The band gaps of 19 crystals of space group Amm2 that contain oxygen follow. They were calculated with SIESTA 5.4.2, using AM05. The atomic positions and cells were relaxed with PBEsol before this step. Mean atomic mass comes from the chemical formula alone, not from the calculations.

```
crystal        mean atomic mass (u)  band gap (eV)
TaSn2BiO6                     72.33           2.13
TaGe2BiO6                     63.12           2.03
BaSrRu2O6                     52.31           0.00
Sr3LaTaAl3O12                 42.78           0.00
RuWO5                         52.13           0.00
Ba3HfTi2O9                    55.35           2.09
ZrHf2TaO8                     63.10           0.00
TaPb2BiO6                     90.03           1.55
ZrHfSn2Pb4O12                 76.40           2.23
ZrHf2TiO8                     52.01           2.79
Zn7CdO8                       43.63           0.63
ZrHf2GeO8                     54.07           2.53
BaZr2PbO6                     62.30           3.31
BaSrZr2O6                     50.34           3.14
ZrHf2SiO8                     50.36           3.46
MgZn7O8                       38.12           1.13
Mg2ZnCdO4                     36.30           1.57
SrCaRu2O6                     42.58           0.00
Ba2TaBiO6                     76.06           0.58
```

Series: TaGe2BiO6 2.03 eV, TaSn2BiO6 2.13 eV, TaPb2BiO6 1.55 eV. One element is replaced by the next one down its group. The band gap shows no steady trend. Sorting by mean atomic mass gives no clear order in the band gap.

Band gaps calculated with AM05 are usually smaller than measured ones.